Table: minimum direct gaps of crystals that contain sulfur

For 14 crystals that contain sulfur, the minimum direct gaps were calculated with PBE0 using VASP 6.6.1, and the results are collected in the table below. Before these calculations, all structures were relaxed using PBE. The mean atomic mass needs no calculation, since it follows from the formula alone.

| crystal | structure | mean atomic mass (u) | minimum direct gap (eV) |
|---|---|---|---|
| Hg6Se5S | Cm | 135.87 | 0.4 |
| TaPb2AsS6 | C2/m | 86.26 | 1.8 |
| Ba3ZnP2S | P4/mmm | 81.63 | 2.2 |
| Cd6Se5S | Cm | 91.78 | 2.2 |
| YTaPb2S6 | C2/m | 87.66 | 2.2 |
| ZrHfS4 | Pmmn | 66.33 | 2.4 |
| CdPbSeS | P3m1 | 107.66 | 2.6 |
| Al5AuS8 | F-43m | 42.03 | 2.8 |
| Zn6Se5S | Cm | 68.27 | 3.1 |
| SiSnS4 | P2 | 45.84 | 3.4 |
| ScAgS2 | R3m | 54.24 | 3.8 |
| Na2S | antifluorite | 26.01 | 4.1 |
| TaCu3S4 | P-43m | 62.48 | 4.2 |
| Mg6Se5S | Cm | 47.73 | 4.3 |

The largest minimum direct gap here is that of Mg6Se5S, 4.3 eV, and the smallest is found for Hg6Se5S, 0.4 eV. If the crystals are compared in pairs, the one with the larger minimum direct gap usually has the lower mean atomic mass. The trend does not hold everywhere. Compare TaCu3S4 and Al5AuS8, with a minimum direct gap of 4.2 eV and 2.8 eV respectively. Although TaCu3S4 has the larger minimum direct gap, its mean atomic mass of 62.48 u is higher than the 42.03 u found for Al5AuS8. Another pair that breaks the pattern is CdPbSeS and TaPb2AsS6. Although CdPbSeS has the larger minimum direct gap, at 2.6 eV compared with 1.8 eV, its mean atomic mass of 107.66 u is higher than that of TaPb2AsS6, which is 86.26 u. The series Zn6Se5S 3.1 eV, Cd6Se5S 2.2 eV, Hg6Se5S 0.4 eV differs in one element only, taken successively down its group. Along it, the minimum direct gap falls each time.